### Work function and density of states near the Fermi level of films with (101) faces

We list 7 films with (101) faces in the table below. Each row shows the work function and density of states near the Fermi level of one crystal. These values were computed with r2SCAN in the unnamed code.

| crystal | crystal structure | film | work function (eV) | DOS within 0.2 eV of the Fermi level (states/eV per atom) |
|---|---|---|---|---|
| Zr2Fe(101) | I4/mcm | 6.3 Å | 3.809 | 1.154 |
| Th2Cu(101) | I4/mcm | 11.1 Å | 3.147 | 1.138 |
| Th2Ag(101) | I4/mcm | 4.5 Å | 3.225 | 1.134 |
| Zr2Al(101) | I4/mcm | 12.7 Å | 3.623 | 1.038 |
| Zr2Hf13Si10(101) | – | 8 Å, Zr at the surface | 3.631 | 0.749 |
| TiSb2(101) | – | 11 Å, Sb at the surface | 4.387 | 0.555 |
| Ti4AlRu5(101) | P4/mmm | 6.0 Å | 3.555 | 0.447 |

Among these crystals, the density of states near the Fermi level is highest for Zr2Fe(101) (1.154 states/eV per atom). It is lowest for Ti4AlRu5(101) (0.447 states/eV per atom). In this table, the work function and the density of states near the Fermi level show no clear relation. Zr2Al(101) and Zr2Hf13Si10(101) have nearly the same work function, 3.623 eV and 3.631 eV. Their density of states near the Fermi level differs clearly, with 1.038 states/eV per atom against 0.749 states/eV per atom.